Computed mean nearest-neighbour distance, minimum optical phonon frequency, maximum zone-centre phonon frequency without LO shift and formation energy for a set of crystals that contain gallium

The following table reports calculated mean nearest-neighbour distance, minimum optical phonon frequency, maximum zone-centre phonon frequency without LO shift and formation energy for 16 crystals that contain gallium. The calculations were made with SevenNet-0, and SevenNet was used throughout.

```
crystal             mean nearest-neighbour distance (Å)  min. optical phonon at Γ (cm⁻¹)  max. phonon at Γ, no LO shift (cm⁻¹)  formation energy (eV/atom)
Ga2AuPb2 (Aea2)                                   2.838                               28                                139.67                      -0.066
MnGaNiRh (Pmmm)                                   2.610                               90                                217.34                      -0.361
Ga3InAs4 (Amm2)                                   2.517                               52                                217.99                      -0.303
GaInAsP (R3m)                                     2.504                               64                                305.45                      -0.262
ScGa2Ni2 (I4/mmm)                                 2.480                               63                                275.53                      -0.502
Cr6GaBi (P-6m2)                                   2.471                               59                                276.81                       0.321
Ba2GaAuO4 (P4/mmm)                                2.309                             -178                                358.43                      -1.686
YGaN2 (P4/mmm)                                    2.305                             -238                                557.35                      -0.822
Ga2SeO2 (I4/mmm)                                  2.218                             -131                                570.04                      -1.105
LiTi2GaO6 (P4/mmm)                                2.069                             -284                                782.67                      -2.138
ZnGa4CdO8 (F-43m)                                 2.031                              115                                717.82                      -1.726
GaInCuAgO4 (P3m1)                                 2.015                               32                                697.50                      -1.178
YScGa2O6 (P-3m1)                                  2.006                              104                                668.05                      -2.717
Ba3GaPO7 (P6_3mc)                                 1.896                              -80                               1061.52                      -2.629
ScAl2GaO6 (Pm)                                    1.868                              -47                                813.82                      -2.815
Ga2In2SiO8 (C2/m)                                 1.866                             -120                                837.95                      -1.905
```

Crystals with a larger mean nearest-neighbour distance tend, on the whole, to have a higher formation energy as well. Compare MnGaNiRh and Cr6GaBi: the mean nearest-neighbour distance is larger for MnGaNiRh (2.610 Å against 2.471 Å), whereas the formation energy of MnGaNiRh is lower (-0.361 eV/atom against 0.321 eV/atom). This does not follow the tendency. Averaged over the 9 crystals that contain oxygen, the formation energy amounts to -1.989 eV/atom. For the others, the average is -0.285 eV/atom.

In the table of phonon frequencies, a negative entry denotes an imaginary frequency. Such a value indicates that the structure is not stable in the form given.